In the table, 12 nitrogen-doped crystals that contain oxygen appear with their gap between filled and empty levels, substitution energy and maximum atomic spin moment. Each value was calculated with PBE in the unnamed code.

```
crystal,crystal structure,defect,gap between filled and empty levels (eV),substitution energy (eV),max. spin moment of an atom (μB)
La2O3,P-3m1,"N-doped, cell of 30 atoms",0.00,5.728,0.577
ZrHf3O8,P2/m,"N-doped, cell of 24 atoms",0.53,5.385,0.609
Ba2SrHf3O9,Cmmm,"N-doped, cell of 30 atoms",0.67,5.384,0.593
Ba2ZrSnO6,Fm-3m,"N-doped, cell of 40 atoms",0.00,5.347,0.557
SiO2,P1,"N-doped, cell of 24 atoms",0.91,5.295,0.509
KNbO3,P4mm,"N-doped, cell of 40 atoms",0.00,5.275,0.449
Lu2TaNbO8,P2,"N-doped, cell of 24 atoms",0.70,5.199,0.471
NaNbO3,R3c,"N-doped, cell of 30 atoms",0.00,5.172,0.514
Hf2TiSnO8,P2,"N-doped, cell of 48 atoms",0.88,5.170,0.604
Mg4ZnO5,R-3m,"N-doped, cell of 40 atoms",0.00,5.081,0.445
HfZnFe2O6,R3,"N-doped, cell of 40 atoms",0.43,3.701,3.515
MnO2,P4_2nm,"N-doped, cell of 36 atoms",0.42,3.440,2.224
```

The substitution energy was highest for N-doped La2O3 and lowest for N-doped MnO2, with values of 5.728 eV and 3.440 eV. We found no clear connection between maximum atomic spin moment and substitution energy among these crystals.

The defects carried no charge. Their energies assumed that atoms were exchanged with the pure elements.